Lattice parameter a, maximum zone-centre phonon frequency without LO shift, elastic constant C12 and longitudinal speed of sound of crystals of the Cu3Au type

We collect here the lattice parameter a, maximum zone-centre phonon frequency without LO shift, elastic constant C12 and longitudinal speed of sound of 10 crystals of the Cu3Au type. Each value was computed with EAM using LAMMPS.

| crystal | a (Å) | max. phonon at Γ, no LO shift (cm⁻¹) | C12 (GPa) | longitudinal speed of sound (km/s) |
|---|---|---|---|---|
| MgAg3 | 4.17 | 274.53 | 78.3 | 3.76 |
| CoAg3 | 3.97 | 200.36 | 108.3 | 4.30 |
| CoCu3 | 3.60 | 289.29 | 110.3 | 4.78 |
| FeAg3 | 4.00 | 204.71 | 113.1 | 4.44 |
| FeCu3 | 3.63 | 273.23 | 119.0 | 4.63 |
| CuAu3 | 3.94 | 154.88 | 143.3 | 3.47 |
| Au3Pd | 4.03 | 145.86 | 161.5 | 3.52 |
| FeAu3 | 3.96 | 180.82 | 162.0 | 3.75 |
| TiPt3 | 3.96 | 240.03 | 199.1 | 4.09 |
| FePt3 | 3.82 | 202.52 | 239.4 | 4.46 |

The data show a tendency for the longitudinal speed of sound and the maximum zone-centre phonon frequency without LO shift to move together. A crystal with a higher longitudinal speed of sound mostly has a higher maximum zone-centre phonon frequency without LO shift. FePt3 runs against this tendency when compared with MgAg3. Its longitudinal speed of sound is higher, with 4.46 km/s as opposed to 3.76 km/s. Its maximum zone-centre phonon frequency without LO shift, however, is lower, with 202.52 cm⁻¹ as opposed to 274.53 cm⁻¹. Crystals that contain gold number 3 in this table. Their mean longitudinal speed of sound is 3.58 km/s, compared with 4.35 km/s for the others. The longitudinal speed of sound ranges from 3.47 km/s for CuAu3 to 4.78 km/s for CoCu3.